Listed are 12 crystals with the cubic perovskite structure together with their density and lattice parameter a. The numbers come from calculations with r2SCAN, run in VASP. The mean atomic mass is not a calculated result. It follows directly from the chemical formula.

```
crystal,mean atomic mass (u),density (g/cm³),a (Å)
NaCaF3,24,2.354,4.39
NaMnF3,27,3.173,4.13
KSnI3,108,3.722,6.22
NaHgCl3,66,3.775,5.26
RbSnI3,117,4.024,6.23
CsSnI3,126,4.316,6.24
NaMoO3,33,4.787,3.87
CsTiF3,48,4.917,4.31
LaAlSe3,81,5.626,4.92
MgTaO3,51,6.704,3.97
CeGaO3,52,7.414,3.87
AgSbO3,56,7.620,3.93
```

Looking down the table, you will see that a higher mean atomic mass mostly comes with a larger lattice parameter a, although not in every case. NaCaF3 runs against this trend. Its lattice parameter a is larger than that of CeGaO3 (4.39 Å against 3.87 Å), yet its mean atomic mass is lower (24 u against 52 u). If you separate out the 3 crystals that contain tin, their mean lattice parameter a comes to 6.23 Å. The remaining crystals have a mean of 4.29 Å.